## Calculated maximum atomic spin moment and maximum gap near the Fermi level, point defects in crystals that contain niobium

Below are 12 point defects in crystals that contain niobium with their maximum atomic spin moment and maximum gap near the Fermi level. All values are calculated: LDA, run in SIESTA 5.4.2. The structures were relaxed beforehand with PBE.

| crystal | crystal structure | defect | max. spin moment of an atom (μB) | max. gap near the Fermi level (eV) |
|---|---|---|---|---|
| Y2TaNbO8 | C2 | Nb-on-Y antisite (site 2 of 2), cell of 24 atoms | 1.3 | 2.8 |
| LiNbO3 | R3c | Nb vacancy, cell of 39 atoms | 1.0 | 2.2 |
| Li2TaNbO6 | R3 | Nb vacancy, cell of 39 atoms | 0.9 | 3.0 |
| KNbO3 | R3m | Nb vacancy, cell of 34 atoms | 0.8 | 2.0 |
| Ta3NbO10 | Pm | 5% N | 0.6 | 1.2 |
| Nb2O5 | C2/c | N-doped, cell of 28 atoms | 0.6 | 1.5 |
| NbBO4 | I4_1/amd | Nb vacancy, cell of 35 atoms | 0.6 | 1.8 |
| Na2TaNbO6 | C2 | 16.7% Hg | 0.4 | 2.0 |
| Li16Nb2N8O | R-3 | N interstitial, cell of 28 atoms | 0.4 | 1.2 |
| TaNb2BiO10 | Amm2 | Hf-doped, cell of 28 atoms | 0.2 | 1.2 |
| K3Ta2NbO9 | P-3m1 | O vacancy (next to 2 Ta), cell of 29 atoms | 0.0 | 1.9 |
| KNb2CuO6 | R32 | O vacancy (3-fold site), cell of 39 atoms | 0.0 | 0.7 |

The maximum gap near the Fermi level is largest for the Nb vacancy in Li2TaNbO6, with 3.0 eV, and smallest for the O vacancy in KNb2CuO6, with 0.7 eV. A larger maximum atomic spin moment tends to go with a larger maximum gap near the Fermi level, though not in every case. One exception: Ta3NbO10 with 5% N has a larger maximum atomic spin moment than the O vacancy in K3Ta2NbO9, 0.6 μB against 0.0 μB, but its maximum gap near the Fermi level is smaller, 1.2 eV against 1.9 eV.